# Work function and surface energy of films with (001) faces from calculation

In what follows, 12 films with (001) faces are compared by their work function and surface energy, all calculated with PBE in Quantum ESPRESSO.

| crystal | crystal structure | film | work function (eV) | surface energy (J/m²) |
|---|---|---|---|---|
| In(001) | I4/mmm | 11.4 Å | 3.815 | 0.393 |
| CdO(001) | rock salt | 11.9 Å | 4.994 | 0.548 |
| LiAg(001) | I4_1/amd | 9.1 Å | 3.318 | 0.675 |
| Ti2Sb(001) | I4/mmm | 22.2 Å | 3.537 | 0.906 |
| PtRuSiGe(001) | P2_1 | 9.8 Å | 4.402 | 1.068 |
| Au2Pd(001) | Cmcm | 10.3 Å | 5.183 | 1.162 |
| Al3Ru2(001) | I4/mmm | 7.2 Å | 3.385 | 1.374 |
| Zr3VO8(001) | Immm | 3.4 Å | 5.318 | 1.454 |
| Cu2Rh(001) | I4/mmm | 16.4 Å | 4.549 | 1.579 |
| HfC(001) | rock salt | 11.6 Å | 4.129 | 1.720 |
| Co2SiGe(001) | P2_1 | 13.7 Å | 4.474 | 1.812 |
| TaSi2(001) | Fddd | 10.8 Å | 4.296 | 2.227 |

Of the crystals listed, TaSi2(001) has the highest surface energy, 2.227 J/m², and In(001) the lowest, 0.393 J/m². Here the surface energy and the work function appear to vary independently of each other. Among the 3 crystals that contain silicon, the mean surface energy is 1.702 J/m², compared with 1.090 J/m² for the remaining ones.